## Computed substitution energy and maximum atomic spin moment, nickel-doped crystals

Calculated substitution energy and maximum atomic spin moment for 19 nickel-doped crystals are tabulated here. Method: PBEsol, program: VASP 6.6.1.

| crystal | crystal structure | defect | substitution energy (eV) | max. spin moment of an atom (μB) |
|---|---|---|---|---|
| MnPd | CsCl type | Ni-doped, cell of 32 atoms | 0.554 | 3.764 |
| BiFeO3 | R3c | Ni-doped, cell of 30 atoms | 1.421 | 3.593 |
| Fe3O4 | Fd-3m | Ni-doped, cell of 28 atoms | 0.407 | 3.374 |
| FePd | R-3m | Ni-doped, cell of 32 atoms | -0.190 | 2.880 |
| FeCo | CsCl type | Ni-doped, cell of 32 atoms | 0.149 | 2.720 |
| TiCrN2 | P4/mmm | Ni-doped, cell of 32 atoms | 1.831 | 2.325 |
| Fe | bcc | Ni-doped, cell of 32 atoms | 0.327 | 2.201 |
| Ga5InN6 | R3 | Ni-doped, cell of 24 atoms | 3.369 | 1.636 |
| MgZn3O4 | I-42m | Ni-doped, cell of 32 atoms | 2.503 | 1.531 |
| LiFeAs | P4/nmm | Ni-doped, cell of 24 atoms | 0.990 | 1.181 |
| Li2TaNbO6 | R3 | Ni-doped, cell of 40 atoms | 4.139 | 1.072 |
| Rh2O3 | R-3c | Ni-doped, cell of 40 atoms | -0.298 | 1.039 |
| HfCo2Sn | Heusler | Ni-doped, cell of 32 atoms | -0.045 | 1.018 |
| FeSb3 | Im-3 | Ni-doped, cell of 32 atoms | -0.856 | 0.864 |
| Li2O | Pnma | Ni-doped, cell of 48 atoms | 3.769 | 0.854 |
| Li3N | P6/mmm | Ni-doped, cell of 32 atoms | 1.566 | 0.735 |
| CuBr | zinc blende | Ni-doped, cell of 32 atoms | 0.992 | 0.732 |
| CaCu2SnSe4 | I-4 | Ni-doped, cell of 32 atoms | 0.514 | 0.672 |
| CuInS2 | P-4m2 | Ni-doped, cell of 32 atoms | 0.601 | 0.617 |

Across these entries the maximum atomic spin moment and the substitution energy vary without a clear pattern between them. Of the entries, 4 contain lithium. Their substitution energy averages 2.616 eV, that of the others 0.752 eV.